For 7 crystals of space group C2/m, density, formation energy and maximum atomic spin moment were calculated with PBEsol using the unnamed code. The results are tabulated below.

| crystal | density (g/cm³) | formation energy (eV/atom) | max. spin moment of an atom (μB) |
|---|---|---|---|
| Rb4FeAgF8 | 4.257 | -2.318 | 3.696 |
| BiFeO3 | 9.124 | -1.219 | 2.777 |
| Co3Ni8Pt | 10.713 | 0.004 | 1.743 |
| TaV2CrC4 | 8.555 | -0.378 | 1.267 |
| Li2CeYSe4 | 5.044 | -1.632 | 0.877 |
| Mg2CuHg3O6 | 8.560 | -1.163 | 0.614 |
| Na2Cu2MoO6 | 4.519 | -1.377 | 0.524 |

The density and the formation energy largely follow each other: a higher density usually comes with a higher formation energy. Against this tendency, BiFeO3 has a higher density than TaV2CrC4 (9.124 g/cm³ against 8.555 g/cm³) and still a lower formation energy (-1.219 eV/atom against -0.378 eV/atom).